Results for crystals of space group P4/mmm: degree of spin polarisation near the Fermi level and volume per atom

For 7 crystals of space group P4/mmm, the degree of spin polarisation near the Fermi level and volume per atom were calculated with PBE, using VASP. The results are given in the table below.

| crystal | degree of spin polarisation (%) | volume per atom (Å³) |
|---|---|---|
| SrFeS2N | 57 | 17.033 |
| Fe3Co2Pt | 57 | 12.325 |
| Ta4Co2WMo | 50 | 15.811 |
| MnCrSe2 | 36 | 19.247 |
| MnFe5Co4 | 10 | 11.446 |
| Ti2Co5NiMo2 | 9 | 12.833 |
| MnAl2W | 5 | 14.492 |

In this table, the volume per atom and the degree of spin polarisation near the Fermi level show no clear relation to each other. The volume per atom ranges from 11.446 Å³ for MnFe5Co4 to 19.247 Å³ for MnCrSe2. Of the crystals in the table, 4 contain cobalt. Their mean volume per atom is 13.104 Å³, while the remaining crystals average 16.924 Å³.